Calculated ionisation energy, electron affinity and band gap for single layers

The ionisation energy, electron affinity and band gap below were calculated for 7 single layers with WC, using SIESTA. All crystal structures had been relaxed with another method, PBE, before these runs.

```
crystal,ionisation energy (eV),electron affinity (eV),band gap (eV)
Bi2TeSe2,6.08,5.0,1.1
Bi3SbTe2Se4,5.89,5.0,0.9
BiSbTeSe2,5.79,5.0,0.8
BiSb3Te2Se4,5.76,5.0,0.8
AlGaIn2Te2Se2,5.03,4.5,0.5
GaSe,5.81,4.0,1.8
GaS,6.16,3.8,2.4
```

On the whole, the ionisation energy is higher where the band gap is larger. GaSe goes against this: its band gap is larger than that of Bi2TeSe2 (1.8 eV against 1.1 eV), yet its ionisation energy is lower (5.81 eV against 6.08 eV). The band gap ranges from 0.5 eV for AlGaIn2Te2Se2 to 2.4 eV for GaS. Mean band gap: 1.6 eV for the 3 crystals that contain gallium, 0.9 eV for the others.